This memo covers 9 crystals of three elements. For each, bulk modulus, volume per atom and Debye temperature were calculated with PBEsol, using VASP.

```
crystal            bulk modulus (GPa)  volume per atom (Å³)  elastic Debye temperature (K)
YTi3N4 (Pm-3m)                    249                10.567                         823.09
YIn3N4 (Pm-3m)                    170                13.087                         514.75
AgReO4 (I4_1/a)                    49                13.452                         169.02
TaNbMo2 (Heusler)                 242                16.309                         365.81
LiMg2Ag3 (P-3m1)                   65                16.940                         261.48
CdCu2Pb (Heusler)                  81                17.686                          34.51
KAgO (I4/mmm)                      33                21.619                         219.49
Mg4TeS3 (Cm)                       50                24.892                         272.61
AlIn4As5 (R3m)                     58                27.125                         255.39
```

In most cases, a higher Debye temperature goes with a higher bulk modulus. The trend fails for Mg4TeS3 and CdCu2Pb. Of the two, Mg4TeS3 has the higher Debye temperature, at 272.61 K against 34.51 K. Yet its bulk modulus of 50 GPa is lower than the 81 GPa of CdCu2Pb. The bulk modulus of YTi3N4 is the highest in the set (249 GPa). The bulk modulus of KAgO is the lowest (33 GPa). For crystals that contain silver (3 of them), the average bulk modulus is 49 GPa. For the others it is 142 GPa.